Listed: density and mean nearest-neighbour distance of 14 crystals of space group Cm that contain selenium, computed with r2SCAN+D3(BJ) in VASP. The mean atomic mass is given by the chemical formula alone and was not calculated.

```
crystal      mean atomic mass (u)  density (g/cm³)  mean nearest-neighbour distance (Å)
Ga6Se5S                        70            4.875                                 2.42
GaSbTeSe2                      95            6.042                                 2.70
BiSbSe3                       114            6.714                                 2.84
W4TeSe4S3                     106            8.708                                 2.47
Sb4As2TeSe3                   100            6.043                                 2.61
Mo4Se7S                        81            6.653                                 2.48
GaIn7Se8                       94            5.404                                 2.61
In4Te2SeS                     103            5.368                                 2.70
Bi3SbTe3Se3                   137            7.218                                 2.92
HfSeS                          97            6.743                                 2.57
Al6Te2Se3S                     57            3.531                                 2.45
Mo2TeSe2S                      85            6.735                                 2.52
WMo2Te3Se3                    111            8.053                                 2.59
ZrHf2TeSe4S                   103            6.572                                 2.64
```

A tendency is seen: as the mean atomic mass rises, the mean nearest-neighbour distance mostly rises with it. Against this trend, the mean nearest-neighbour distance of W4TeSe4S3 (2.47 Å) is smaller than that of GaIn7Se8 (2.61 Å), even though the mean atomic mass of W4TeSe4S3 (106 u) is higher than that of GaIn7Se8 (94 u). Bi3SbTe3Se3 has the largest mean nearest-neighbour distance in the table, at 2.92 Å. Ga6Se5S has the smallest, at 2.42 Å.